**Maximum gap near the Fermi level, outward shift of the neighbours and maximum shift of a host atom of point defects in crystals that contain silicon from calculation**

Listed below are 14 point defects in crystals that contain silicon with their maximum gap near the Fermi level, outward shift of the neighbours and maximum shift of a host atom, all calculated with PBEsol in GPAW 26.7.0.

\begin{tabular}{lrrrrr}
\hline
crystal & crystal structure & defect & max. gap near the Fermi level (eV) & mean outward shift of neighbours (Å) & max. shift of a host atom (Å) \\
\hline
Si5Ge2 & Cm & Ge-on-Si antisite (site 2 of 10), cell of 42 atoms & 0.45 & 0.04 & 0.04 \\
SiGe5N8 & F-43m & N vacancy (next to 4 Ge), cell of 27 atoms & 0.87 & -0.01 & 0.17 \\
SiGe & Cm & Ge-on-Si antisite (next to 3 Ge and 1 Si), cell of 36 atoms & 0.40 & 0.04 & 0.04 \\
SiC & wurtzite & C-on-Si antisite, cell of 36 atoms & 2.12 & -0.22 & 0.22 \\
Si7Ge & R3m & Ge-on-Si antisite (site 1 of 7), cell of 32 atoms & 0.41 & 0.03 & 0.04 \\
Si2GeSnC4 & Pm & C vacancy (next to 1 Ge, 1 Si and 2 Sn), cell of 31 atoms & 0.77 & -0.07 & 0.23 \\
Si5Sn & I-4m2 & Si-on-Sn antisite, cell of 30 atoms & 0.33 & -0.17 & 0.17 \\
Si5SnC6 & Cm & Si vacancy (site 3 of 5), cell of 23 atoms & 2.06 & 0.39 & 0.83 \\
SiGeO4 & Cmmm & O vacancy (next to 1 Ge and 2 Si), −1.5\% biaxial strain in the (001) plane, cell of 23 atoms & 3.11 & -0.17 & 0.68 \\
SnSiO4 & Cmmm & Sn-on-Si antisite, cell of 24 atoms & 2.32 & 0.17 & 0.20 \\
Si5Ge3 & R3m & Si-on-Ge antisite (site 1 of 3), cell of 32 atoms & 0.45 & -0.03 & 0.04 \\
SiGe3 & P3m1 & Si-on-Ge antisite (site 6 of 6), cell of 32 atoms & 0.23 & -0.03 & 0.04 \\
Si4Ge5Sn & Imm2 & Sn-on-Ge antisite (site 2 of 5), cell of 30 atoms & 0.24 & 0.12 & 0.13 \\
Si3Ge3N8 & Pm & N vacancy (site 6 of 8), cell of 27 atoms & 1.19 & -0.05 & 0.19 \\
\hline
\end{tabular}

In general, a larger maximum shift of a host atom goes with a larger maximum gap near the Fermi level in this table. The Si-on-Sn antisite in Si5Sn and the Ge-on-Si antisite in Si5Ge2 run against this tendency: the Si-on-Sn antisite in Si5Sn has the larger maximum shift of a host atom of the two (0.17 Å against 0.04 Å), yet its maximum gap near the Fermi level is smaller (0.33 eV against 0.45 eV). The comparison of the Sn-on-Ge antisite in Si4Ge5Sn with the Ge-on-Si antisite in Si7Ge runs against the tendency too: maximum shift of a host atom is 0.13 Å for the Sn-on-Ge antisite in Si4Ge5Sn and 0.04 Å for the Ge-on-Si antisite in Si7Ge, so the Sn-on-Ge antisite in Si4Ge5Sn has the larger maximum shift of a host atom, but maximum gap near the Fermi level is 0.24 eV for the Sn-on-Ge antisite in Si4Ge5Sn and 0.41 eV for the Ge-on-Si antisite in Si7Ge, which makes it smaller for the Sn-on-Ge antisite in Si4Ge5Sn. The O vacancy in SiGeO4 has the largest maximum gap near the Fermi level in the table, at 3.11 eV, and the Si-on-Ge antisite in SiGe3 the smallest, at 0.23 eV. Crystals that contain germanium, 10 in all, reach a mean maximum gap near the Fermi level of 0.81 eV. The remaining ones come to 1.71 eV.